Crystals that contain calcium and their calculated maximum zone-centre phonon frequency without LO shift, band gap, volume per atom and minimum optical phonon frequency

This brief covers 8 crystals that contain calcium. Their maximum zone-centre phonon frequency without LO shift, band gap, volume per atom and minimum optical phonon frequency, as listed in the table, were calculated with PBE in VASP 6.6.1.

| crystal | structure | max. phonon at Γ, no LO shift (cm⁻¹) | band gap (eV) | volume per atom (Å³) | min. optical phonon at Γ (cm⁻¹) |
|---|---|---|---|---|---|
| CaSnB2O6 | R-3 | 1195.2 | 3.687 | 11.419 | 164.42 |
| Ca2Sn | antifluorite | 169.9 | 0.664 | 36.194 | 140.03 |
| Ca2Hg2SbAs | P4mm | 200.1 | 0.000 | 31.865 | 27.16 |
| Ca2TaAlO6 | P4/mmm | 790.3 | 1.721 | 11.874 | -72.72 |
| CaTaO3 | cubic perovskite | 649.2 | 0.000 | 13.046 | -83.13 |
| SrCaTi2O6 | P4/mmm | 754.9 | 1.831 | 11.987 | -139.00 |
| Ca2Li2SbAs | P4mm | 346.6 | 0.799 | 30.376 | -148.72 |
| Ca2ZrHfO6 | P4/mmm | 842.1 | 3.433 | 13.983 | -222.46 |

Averaged over the 5 crystals that contain oxygen, the band gap is 2.134 eV. For the remaining crystals the mean is 0.488 eV. As a rule, though not without exception, the crystals with a larger band gap also show a higher maximum zone-centre phonon frequency without LO shift. Ca2Sn and CaTaO3 run against this tendency. The band gap of Ca2Sn is larger (0.664 eV against 0.000 eV), yet its maximum zone-centre phonon frequency without LO shift is lower (169.9 cm⁻¹ against 649.2 cm⁻¹).

Imaginary phonon frequencies appear in the table as negative values. When one occurs, the structure cannot be regarded as stable in this form.